# Calculated Poisson's ratio, longitudinal speed of sound and transverse speed of sound for crystals that contain titanium

Calculated quantities: Poisson's ratio, longitudinal speed of sound and transverse speed of sound. Set: 16 crystals that contain titanium. Method: LDA. Program: VASP 6.6.1.

| crystal | Poisson's ratio | longitudinal speed of sound (km/s) | transverse speed of sound (km/s) |
|---|---|---|---|
| TiAlN2 (P4/mmm) | 0.2123 | 10.7 | 6.5 |
| ScTiN2 (P4/mmm) | 0.2032 | 10.3 | 6.3 |
| TiC (rock salt) | 0.2169 | 10.3 | 6.2 |
| TiSiO4 (Cmmm) | 0.2655 | 10.6 | 6.0 |
| MgTiO3 (R-3) | 0.2868 | 8.9 | 4.9 |
| TiSiC2 (P3m1) | 0.3150 | 8.9 | 4.6 |
| NaLaTi2O6 (Pmm2) | 0.2862 | 8.1 | 4.4 |
| HfTiN2 (P4/mmm) | 0.2425 | 7.4 | 4.3 |
| TiGeO3 (cubic perovskite) | 0.3071 | 8.1 | 4.3 |
| Ba2TiSnO6 (Fm-3m) | 0.2455 | 6.9 | 4.0 |
| BaSrTiSnO6 (Pmm2) | 0.2506 | 6.8 | 3.9 |
| TiAlCu (half-Heusler) | 0.2809 | 6.5 | 3.6 |
| Hf4TiSi2SnO16 (P-4m2) | 0.3572 | 6.7 | 3.2 |
| TiMo2 (CdI2 type) | 0.3522 | 6.1 | 2.9 |
| Ti3NiSi8 (Pm-3m) | 0.3729 | 6.4 | 2.9 |
| TiNiWMo (F-43m) | 0.3629 | 5.5 | 2.6 |

On the whole, transverse speed of sound follows longitudinal speed of sound. Entries with a higher longitudinal speed of sound mostly show a higher transverse speed of sound. Compare TiSiO4 (longitudinal speed of sound 10.6 km/s, transverse speed of sound 6.0 km/s) with ScTiN2 (longitudinal speed of sound 10.3 km/s, transverse speed of sound 6.3 km/s). Here the crystal with the higher longitudinal speed of sound has the lower transverse speed of sound.

Of the crystals in the table, 3 contain nitrogen. Their mean transverse speed of sound is 5.7 km/s, compared with 4.1 km/s for the others. Transverse speed of sound ranges from 2.6 km/s for TiNiWMo to 6.5 km/s for TiAlN2.